For 14 crystals of two elements, the table gives the transverse speed of sound and elastic constant C11, as calculated with PBEsol in SIESTA. Mean atomic mass: taken from the formula, not from the calculations.

```
crystal,structure,transverse speed of sound (km/s),C11 (GPa),mean atomic mass (u)
TlBr,CsCl type,1.284,47,142
HgTe,wurtzite,1.379,68,164
TaN,WC type,4.104,678,97
CoGe,CsCl type,1.930,217,66
NbC,rock salt,5.328,713,52
ZnS,zinc blende,2.539,86,49
SnP,P-3m1,1.965,77,75
La3Sn,Cu3Au type,1.955,74,134
NiAu3,Cu3Au type,1.351,203,162
GaN,wurtzite,4.177,333,42
ScTe,NiAs type,2.435,96,86
NiPd3,Cu3Au type,2.578,279,94
NaGe3,Cu3Au type,1.906,76,60
ZnAu3,R-3m,1.383,210,164
```

The transverse speed of sound is highest for NbC (5.328 km/s) and lowest for TlBr (1.284 km/s). In most cases, the crystal with the higher transverse speed of sound also has the higher elastic constant C11. An exception: the transverse speed of sound of La3Sn is higher than that of NiAu3 (1.955 km/s against 1.351 km/s), but its elastic constant C11 is lower (74 GPa against 203 GPa). Likewise, ZnS has a higher transverse speed of sound than CoGe (2.539 km/s compared with 1.930 km/s), whereas its elastic constant C11 is lower (86 GPa compared with 217 GPa).